This table covers 11 point defects in crystals that contain oxygen. Their maximum atomic spin moment and gap between filled and empty levels were calculated in the unnamed code at the r2SCANh level. All crystal structures used here come from an earlier relaxation with r2SCAN.

```
crystal    crystal structure                                      defect  max. spin moment of an atom (μB)  gap between filled and empty levels (eV)
NaCNO                    R3m                Na vacancy, cell of 51 atoms                             0.045                                       0.0
Na2MgC2O6                R-3                  Cl-doped, cell of 44 atoms                             0.183                                       3.4
Mg2SiO4               spinel                  In-doped, cell of 56 atoms                             0.233                                       0.7
CaMoO4                I4_1/a                   V-doped, cell of 48 atoms                             0.239                                       0.6
AlBO3                   R-3c                  Si-doped, cell of 40 atoms                             0.302                                       1.6
LaYNb2O8                  C2  Nb vacancy (site 2 of 2), cell of 23 atoms                             0.324                                       1.9
MgMoO4                  C2/m                  Ag-doped, cell of 24 atoms                             0.534                                       1.4
Zr2HfTiO8                I-4                Hf vacancy, cell of 47 atoms                             0.780                                       2.0
WO3                   P6/mmm                                    11.1% Cu                             1.210                                       0.0
Ni2SiO4               spinel                  Se-doped, cell of 28 atoms                             1.746                                       2.2
Ba2MnMoO6              Fm-3m           Mn interstitial, cell of 31 atoms                             4.093                                       0.3
```

Within this set, gap between filled and empty levels and maximum atomic spin moment appear unrelated.